## Calculated band gaps for crystals of space group R-3 that contain oxygen

This table gives calculated values of the band gaps for 6 crystals of space group R-3 that contain oxygen, obtained with HISS in the unnamed plane-wave code. The structures were not relaxed with the method used here but were obtained earlier with r2SCAN. The mean atomic mass follows from the formula of each crystal and therefore does not depend on the calculations.

```
crystal  band gap (eV)  mean atomic mass (u)
ZnPbO3           2.174                    64
ZnSnO3           4.416                    46
TiZnO3           5.532                    32
ZnGeO3           5.573                    37
La2O3            5.608                    65
SrTiO3           6.186                    37
```

SrTiO3 has the largest band gap in the table (6.186 eV). The smallest band gap is found for ZnPbO3 (2.174 eV). Sorted by band gap, the crystals show no systematic order in mean atomic mass.